### Table of minimum direct gaps: crystals that contain gallium

The table lists minimum direct gaps for 10 crystals that contain gallium, calculated with GLLB-SC in GPAW 26.7.0. Structural relaxation used a different method, r2SCAN+D3(BJ). The column of mean atomic mass follows directly from each formula.

```
crystal,structure,mean atomic mass (u),minimum direct gap (eV)
Ga2SeS,P-3m1,62.62,2.30
Ga6In2Te3Se5,P3m1,89.10,1.07
Ga4Te3Se,Pm,92.58,1.07
GaS,C2/m,50.89,3.13
Al2Ga6Te3Se3S2,Pm,72.26,1.79
Ga4TeSe3,P2/m,80.43,1.37
Ga4SeS3,Cm,56.76,2.42
ZnGa2S4,I-4,47.58,4.07
Ga4In2SeS5,Cm,62.32,2.00
Ga8Te3Se5,P3m1,83.46,1.03
```

Of all entries, ZnGa2S4 has the largest minimum direct gap (4.07 eV) and Ga8Te3Se5 the smallest (1.03 eV). The mean atomic mass is mostly lower where the minimum direct gap is larger. Ga4Te3Se and Ga8Te3Se5 break the pattern. The minimum direct gap of Ga4Te3Se is larger (1.07 eV against 1.03 eV), but its mean atomic mass is higher (92.58 u against 83.46 u).